Calculated gap between filled and empty levels and defect formation energy for point defects in crystals that contain germanium

For 10 point defects in crystals that contain germanium, the gap between filled and empty levels and defect formation energy were calculated with r2SCAN using the unnamed code, and the results are collected in the table below.

```
crystal     crystal structure                                                                     defect  gap between filled and empty levels (eV)  defect formation energy (eV)
GeSn4Te5                 R-3m                                          Li interstitial, cell of 31 atoms                                     0.000                          -0.3
TiPtGe                    R3m  O interstitial, −0.5% biaxial strain in the (111) plane, cell of 25 atoms                                     0.815                          -0.3
Si3Ge5Sn2                Imm2                          Ge-on-Si antisite (site 1 of 2), cell of 30 atoms                                     0.481                           0.0
SiGe2Sn3N8                 Pm                          Sn-on-Ge antisite (site 1 of 2), cell of 28 atoms                                     1.543                           0.6
Si7Ge8Sn                F-43m                                           H interstitial, cell of 33 atoms                                     0.000                           1.6
Si5GeC4                   I-4                                           H interstitial, cell of 41 atoms                                     0.000                           2.0
Si3Ge                    P3m1                                 Ge vacancy (site 3 of 4), cell of 47 atoms                                     0.000                           3.3
In2SiGeO7                  Cm                                  O vacancy (site 2 of 5), cell of 32 atoms                                     2.737                           3.7
CuIrGeS4                 Imma                                         S-on-Ir antisite, cell of 28 atoms                                     0.000                           4.2
GeSnO4                   P2/c                                               Ge vacancy, cell of 23 atoms                                     0.372                          12.1
```

In this table there is no clear relation between the defect formation energy and the gap between filled and empty levels. Each defect is neutral, and its energy is calculated with the pure elements as the source or sink of atoms.